Minimum direct gaps of crystals of three elements

Below are 12 crystals of three elements. Their minimum direct gaps were calculated with rSCAN. The program was GPAW. These calculations start from structures relaxed with r2SCAN. Unlike the other values, the mean atomic mass is fixed by the formula.

```
crystal           minimum direct gap (eV)  mean atomic mass (u)
Tl3AsS3 (R3m)                        1.35                   112
Pb2TeSe (P4/mmm)                     0.36                   155
Ga5As3P2 (Imm2)                      1.44                    64
GaAgTe2 (I-42d)                      0.70                   108
CsBiTe2 (R-3m)                       1.55                   149
Ag3SCl (R3)                          1.23                    78
TiZnF6 (R-3)                         4.56                    28
Zn2CdS3 (Cmc2_1)                     2.24                    57
Ag3AsSe3 (R3c)                       1.43                    91
YScO3 (P3m1)                         4.48                    36
Cd2TeSe (I-42d)                      0.98                   108
TiSiC2 (P3m1)                        1.67                    25
```

The minimum direct gap ranges from 0.36 eV for Pb2TeSe to 4.56 eV for TiZnF6. Crystals with a higher mean atomic mass mostly have a smaller minimum direct gap. Compare CsBiTe2 with Ag3SCl. CsBiTe2 has a mean atomic mass of 149 u, Ag3SCl one of 78 u. Still, CsBiTe2 has a larger minimum direct gap, with 1.55 eV against 1.23 eV. Take the 4 crystals that contain tellurium. Their minimum direct gaps average 0.90 eV. The remaining crystals average 2.30 eV.